## Calculated mean nearest-neighbour distance, density of states near the Fermi level, density and lattice parameter c for crystals of space group P-31m

For 8 crystals of space group P-31m, the mean nearest-neighbour distance, density of states near the Fermi level, density and lattice parameter c were calculated with LAK in VASP, and the results are collected below.

```
crystal  mean nearest-neighbour distance (Å)  DOS within 0.2 eV of the Fermi level (states/eV per atom)  density (g/cm³)   c (Å)
Ti2N                                  2.1086                                                       0.74            4.830  4.8008
Nb2C                                  2.2066                                                       0.40            7.594  4.9913
Nb2N                                  2.1826                                                       0.38            7.968  5.0332
Mo2C                                  2.1240                                                       0.64            8.816  4.7946
Mo2N                                  2.0893                                                       0.61            9.039  4.8550
Ta2C                                  2.1969                                                       0.30           14.631  4.9448
Ta2N                                  2.1679                                                       0.30           15.216  4.9784
W2C                                   2.1108                                                       0.55           16.623  4.7513
```

The mean nearest-neighbour distance and the density of states near the Fermi level largely run against each other: a larger mean nearest-neighbour distance usually comes with a lower density of states near the Fermi level. Nb2C and Ta2N provide a counterexample. The mean nearest-neighbour distance of Nb2C is larger (2.2066 Å against 2.1679 Å), but the density of states near the Fermi level of Nb2C is higher (0.40 states/eV per atom against 0.30 states/eV per atom). For Ti2N and W2C, the mean nearest-neighbour distances nearly agree at 2.1086 Å and 2.1108 Å, while the densities of states near the Fermi level, 0.74 states/eV per atom and 0.55 states/eV per atom, are clearly apart.